This section reports the lattice parameter a and band gap of 12 crystals of space group F-43m that contain oxygen. The values were calculated with VASP, using PBEsol.

```
crystal,a (Å),band gap (eV)
Li5AsO,7.49,0.478
NaLiTi4O8,8.50,0.000
Li5PO,7.38,0.746
BaSrScTaO6,8.15,3.068
ZnCuRh4O8,8.49,0.000
ZnCdRh4O8,8.64,0.702
MgZnRh4O8,8.51,0.793
BaSrNiSbO6,7.92,0.000
BaSrTiNbO6,8.00,0.000
MgCo4NiO8,8.02,0.000
Li5SbO,7.70,0.830
BaNaHfBiO6,8.27,1.477
```

The band gaps and lattice parameters a in the table show no consistent connection. In Li5PO 7.38 Å, Li5AsO 7.49 Å, Li5SbO 7.70 Å, where one element is exchanged for successive members of the same group, the lattice parameter a grows from each compound to the next. The smallest lattice parameter a was calculated for Li5PO, 7.38 Å, whereas ZnCdRh4O8 reaches the largest lattice parameter a in the set, 8.64 Å. For the subset of 3 crystals that contain rhodium, the average lattice parameter a amounts to 8.55 Å, whereas the other crystals average 7.94 Å.